For 10 crystals that contain hafnium, the following table gives the maximum zone-centre phonon frequency without LO shift and formation energy as calculated with revPBE in SIESTA.

```
crystal,structure,"max. phonon at Γ, no LO shift (cm⁻¹)",formation energy (eV/atom)
HfAu2,I4/mmm,140.6,-0.528
Zr4HfN5,I4/m,485.5,-1.824
ZrHfN2,P4/mmm,489.3,-1.800
HfTiN2,P4/mmm,529.1,-1.776
HfTaC2,P4/mmm,624.9,-0.850
Hf3NbO8,I-42m,681.3,-3.137
ZrHf3O8,P-43m,700.0,-3.302
HfSiO4,Cmmm,823.5,-2.712
HfNb2O6,C222,865.1,-2.520
Zr2HfO6,C2,918.2,-3.163
```

As a rule of thumb, the maximum zone-centre phonon frequency without LO shift tends to be lower where the formation energy is higher. There are exceptions. Not every crystal fits, though. HfTaC2 has a higher formation energy than Zr4HfN5 (-0.850 eV/atom against -1.824 eV/atom), yet a higher maximum zone-centre phonon frequency without LO shift (624.9 cm⁻¹ against 485.5 cm⁻¹). If we split the table, the 5 crystals that contain oxygen come to a mean formation energy of -2.967 eV/atom, against -1.356 eV/atom for all others. Looking down the formation energy column, the largest value belongs to HfAu2 (-0.528 eV/atom) and the smallest to ZrHf3O8 (-3.302 eV/atom).